Table of surface energy and mean nearest-neighbour distance for films with (10-10) faces

This table holds calculated surface energy and mean nearest-neighbour distance for 7 films with (10-10) faces, obtained with PET-OMAD-S in UPET.

```
crystal               crystal structure    film  surface energy (J/m²)  mean nearest-neighbour distance (Å)
Ta2NbN3(10-10)                    P-62m   4.4 Å                  3.146                                 2.08
CuRu(10-10)                        R-3m   4.5 Å                  2.286                                 2.47
TiPdGe(10-10)                     P-62m  13.2 Å                  1.719                                 2.53
TiS(10-10)                    NiAs type  11.3 Å                  1.080                                 2.39
InP(10-10)                     wurtzite  14.2 Å                  0.613                                 2.52
MgZnSe2(10-10)                   P6_3mc   7.2 Å                  0.402                                 2.43
Mg2Zn3SnSe3S3(10-10)               P31m   6.0 Å                  0.363                                 2.38
```

In this set, the surface energy did not follow the mean nearest-neighbour distance in any recognisable pattern. Of all entries, the surface energy was highest for Ta2NbN3(10-10) (3.146 J/m²) and lowest for Mg2Zn3SnSe3S3(10-10) (0.363 J/m²).